Density of states near the Fermi level and Fermi velocity across a set of crystals that contain gold

For 10 crystals that contain gold the table gives density of states near the Fermi level and Fermi velocity. The numbers were calculated with LDA, run in GPAW 26.7.0. The crystal structures were relaxed beforehand with r2SCAN, a different method from the one used here. The formula alone gives the mean atomic mass. It does not depend on the calculations.

```
crystal,DOS within 0.2 eV of the Fermi level (states/eV per atom),mean Fermi velocity (×10⁵ m/s),mean atomic mass (u)
AlAuSe2 (R3m),0.16,3.3,95.47
GaAuS2 (P-3m1),0.31,3.8,82.70
GaAuSe2 (P-3m1),0.37,5.7,106.16
Ni2AuSn (F-43m),0.60,6.0,108.27
GaAuTe2 (P-3m1),0.45,7.2,130.47
AuHg2Bi (F-43m),0.54,7.8,201.78
LiAuSn2 (P-3m1),0.35,9.6,110.33
Au3Sn (Fm-3m),0.20,11.7,177.41
InAu3 (Fm-3m),0.30,13.0,176.43
InCuAu2 (I4/mmm),0.28,13.1,143.08
```

Sort by mean atomic mass and the Fermi velocity mostly climbs along, though a few crystals step out of line. The trend fails for AuHg2Bi and InCuAu2. AuHg2Bi leads in mean atomic mass, 201.78 u to 143.08 u, and yet its Fermi velocity of 7.8 ×10⁵ m/s is lower than the 13.1 ×10⁵ m/s of InCuAu2. The Fermi velocity spans from AlAuSe2, at 3.3 ×10⁵ m/s, to InCuAu2, at 13.1 ×10⁵ m/s. Split the table: the 3 crystals that contain gallium average 5.6 ×10⁵ m/s in Fermi velocity, the remaining ones 9.2 ×10⁵ m/s. GaAuS2 3.8 ×10⁵ m/s, GaAuSe2 5.7 ×10⁵ m/s, GaAuTe2 7.2 ×10⁵ m/s: going down the group, the Fermi velocity rises at every step.